### Crystals of two elements: bulk modulus and density

The bulk modulus and density tabulated here were calculated for 11 crystals of two elements. The calculations used r2SCAN+D3(BJ)-ATM and were run in the unnamed code.

```
crystal             bulk modulus (GPa)  density (g/cm³)
IrO2 (rutile)                   303.12             11.7
ZrN (rock salt)                 268.99              7.3
HfO2 (rutile)                   229.79              9.3
RuSe2 (Pa-3)                    154.10              8.2
SiSn (rock salt)                 76.40              5.6
V2O5 (Pmmn)                      75.67              3.5
InSe (rock salt)                 60.43              6.5
HgSe (zinc blende)               52.30              8.0
RuSe2 (P6_3/mmc)                 49.70              7.0
GaS (R-3m)                       34.25              3.9
InSe (P-6m2)                     25.67              5.4
```

In terms of density, IrO2 (11.7 g/cm³) and V2O5 (3.5 g/cm³) mark the two ends of the range. On balance, a higher bulk modulus goes with a higher density in this set. An exception is SiSn compared with HgSe: although the bulk modulus of SiSn is higher (76.40 GPa against 52.30 GPa), its density is lower (5.6 g/cm³ against 8.0 g/cm³). In the same way, although the bulk modulus of V2O5 (75.67 GPa) is higher than that of RuSe2 (P6_3/mmc) (49.70 GPa), the density of V2O5 (3.5 g/cm³) is lower than that of RuSe2 (P6_3/mmc) (7.0 g/cm³).